The table lists the mean nearest-neighbour distance and surface energy of 9 films with (100) faces that contain palladium. All values were calculated with PET-OMat-S in UPET.

```
crystal        crystal structure    film  mean nearest-neighbour distance (Å)  surface energy (J/m²)
CoNiPd(100)                 I4mm   6.6 Å                                2.438                  2.016
Co4Pd3(100)                 C2/m  10.4 Å                                2.493                  1.910
Ni3Pd(100)                  Pmmn   4.1 Å                                2.459                  1.656
Lu2InPd2(100)             P4/mbm   3.8 Å                                2.696                  1.188
NiPdSiGe(100)             Pmn2_1   3.4 Å                                2.275                  1.070
LaPd2Ge2(100)             I4/mmm   6.5 Å                                2.625                  1.020
NiPdSn2(100)              Pmn2_1   3.9 Å                                2.550                  0.890
NaPd3(100)                I4/mmm   5.9 Å                                2.744                  0.864
AuPdSn8(100)                C222   9.9 Å                                2.767                  0.542
```

The surface energy tends to fall as the mean nearest-neighbour distance rises. It is mostly lower where the mean nearest-neighbour distance is larger. Co4Pd3(100) and NiPdSiGe(100) break the tendency. With 2.493 Å, the mean nearest-neighbour distance of Co4Pd3(100) is larger than the 2.275 Å of NiPdSiGe(100). Its surface energy, 1.910 J/m², is higher than the 1.070 J/m² of NiPdSiGe(100). Lu2InPd2(100) and NiPdSn2(100) form another exception. Lu2InPd2(100) has the larger mean nearest-neighbour distance, 2.696 Å against 2.550 Å. Its surface energy is nonetheless higher, 1.188 J/m² against 0.890 J/m². The surface energy ranges from 0.542 J/m² for AuPdSn8(100) to 2.016 J/m² for CoNiPd(100).